**Point defects in crystals that contain hafnium: density of states near the Fermi level, change in volume per atom and distance to the site's neighbours**

The table below lists the density of states near the Fermi level, change in volume per atom and distance to the site's neighbours of 17 point defects in crystals that contain hafnium, as calculated with r2SCAN in VASP 6.6.1.

<table>
<tr><th>crystal</th><th>crystal structure</th><th>defect</th><th>DOS within 0.4 eV of the Fermi level (states/eV per atom)</th><th>change in volume (%)</th><th>mean distance to neighbours (Å)</th></tr>
<tr><td>HfTi2N3</td><td>I4/mmm</td><td>Zr-doped, cell of 30 atoms</td><td>0.4</td><td>0.4</td><td>2.210</td></tr>
<tr><td>HfWC</td><td>P3m1</td><td>B-doped, cell of 27 atoms</td><td>0.4</td><td>0.6</td><td>2.231</td></tr>
<tr><td>HfTaC2</td><td>R-3m</td><td>14.3% W</td><td>0.3</td><td>-0.6</td><td>2.234</td></tr>
<tr><td>ZrHf6N7</td><td>C2/m</td><td>14.3% C</td><td>0.3</td><td>1.2</td><td>2.253</td></tr>
<tr><td>Hf6O</td><td>P-31c</td><td>25% C</td><td>0.5</td><td>0.9</td><td>2.257</td></tr>
<tr><td>Hf2TiCN2</td><td>P-3m1</td><td>Sn-doped, cell of 24 atoms</td><td>0.3</td><td>0.7</td><td>2.274</td></tr>
<tr><td>Zr2HfN3</td><td>I4/mmm</td><td>H-doped, cell of 30 atoms</td><td>0.3</td><td>-0.1</td><td>2.275</td></tr>
<tr><td>ZrHfN2</td><td>P-6m2</td><td>25% C</td><td>0.2</td><td>2.1</td><td>2.277</td></tr>
<tr><td>ZrHf4N5</td><td>I4/mmm</td><td>10% O</td><td>0.3</td><td>-0.1</td><td>2.287</td></tr>
<tr><td>Hf2InC</td><td>P6_3/mmc</td><td>O-doped, cell of 32 atoms</td><td>0.3</td><td>-0.8</td><td>2.289</td></tr>
<tr><td>Hf4CN3</td><td>R-3m</td><td>O-doped, cell of 32 atoms</td><td>0.2</td><td>0.2</td><td>2.353</td></tr>
<tr><td>ZrHfTiN3</td><td>P3m1</td><td>16.7% P</td><td>0.3</td><td>8.6</td><td>2.601</td></tr>
<tr><td>HfTiSi2</td><td>Pmn2_1</td><td>25% Zr</td><td>0.3</td><td>0.6</td><td>2.751</td></tr>
<tr><td>HfTi2TaSi8</td><td>Pm</td><td>Pb-doped, cell of 24 atoms</td><td>0.3</td><td>6.9</td><td>2.905</td></tr>
<tr><td>HfZn2</td><td>cubic Laves</td><td>W-doped, cell of 24 atoms</td><td>0.8</td><td>-2.0</td><td>2.985</td></tr>
<tr><td>HfAl2</td><td>P6_3/mmc</td><td>Ti-doped, cell of 36 atoms</td><td>0.3</td><td>-0.6</td><td>3.090</td></tr>
<tr><td>Hf2Ge</td><td>I4/mcm</td><td>Sc-doped, cell of 24 atoms</td><td>0.5</td><td>0.4</td><td>3.211</td></tr>
</table>

Within this set, the change in volume per atom does not follow the distance to the site's neighbours in any recognizable way. Averaged over the 8 crystals that contain nitrogen, the distance to the site's neighbours is 2.316 Å. For the remaining crystals the average is 2.661 Å.